## Mean nearest-neighbour distance, density and band gap of crystals that contain selenium from calculation

The table lists 9 crystals that contain selenium with their mean nearest-neighbour distance, density and band gap, calculated with LDA in GPAW 26.7.0.

| crystal | mean nearest-neighbour distance (Å) | density (g/cm³) | band gap (eV) |
|---|---|---|---|
| ReSeS (R3m) | 2.41 | 9.36 | 0.0 |
| CdSnTeSe (Pmm2) | 2.79 | 6.87 | 0.0 |
| ZnCd2SeS2 (I-4m2) | 2.42 | 5.25 | 0.9 |
| NbMoSe2S2 (P3m1) | 2.45 | 6.09 | 0.0 |
| Mg4Te2SeS (Pm) | 2.54 | 3.50 | 1.8 |
| Zn2TeSe (R3m) | 2.45 | 5.82 | 0.5 |
| SnPbSe2 (Pmm2) | 2.95 | 7.56 | 0.0 |
| Mg4Te3Se (P-43m) | 2.64 | 3.83 | 2.1 |
| HfSeS (P2/m) | 2.55 | 7.29 | 0.2 |

The 4 crystals that contain tellurium have a mean band gap of 1.1 eV, the others one of 0.2 eV. The density and the band gap tend to move in opposite directions: a higher density usually means a smaller band gap. For HfSeS and NbMoSe2S2, the density is 7.29 g/cm³ and 6.09 g/cm³, and the band gap is 0.2 eV and 0.0 eV. Here the crystal with the higher density has the larger band gap, against the tendency.